**Table of density, electronic permittivity and static permittivity for crystals of three elements**

For 9 crystals of three elements, the density, electronic permittivity and static permittivity were computed with PBE using VASP, and the results are collected in the following table.

| crystal | structure | density (g/cm³) | electronic relative permittivity | static relative permittivity |
|---|---|---|---|---|
| Si5GeC6 | P31m | 3.66 | 7.271 | 10.7 |
| AlCuS2 | I-42d | 3.42 | 6.588 | 8.7 |
| MgSiN2 | R3m | 3.02 | 4.814 | 9.6 |
| Y2Zr2O7 | Fd-3m | 5.34 | 4.737 | 57.7 |
| LuScO3 | P3m1 | 7.40 | 4.697 | 24.5 |
| Al7GaN8 | Pm | 3.57 | 4.689 | 9.0 |
| CaZnO2 | P3m1 | 3.78 | 4.131 | 10.8 |
| Cs4PbBr6 | R-3c | 4.03 | 2.973 | 9.0 |
| KLiF2 | I-42d | 2.35 | 1.954 | 8.4 |

- A broad positive relation between static permittivity and density is observed: a higher static permittivity mostly goes with a higher density.
- This does not hold for Si5GeC6 compared with Cs4PbBr6. With a higher static permittivity, 10.7 versus 9.0, Si5GeC6 nonetheless has a lower density, 3.66 g/cm³ versus 4.03 g/cm³.
- Of the crystals listed, LuScO3 has the highest density, 7.40 g/cm³, and KLiF2 has the lowest density, 2.35 g/cm³.
- A mean density of 5.51 g/cm³ is obtained for the 3 crystals that contain oxygen, compared with 3.34 g/cm³ for the others.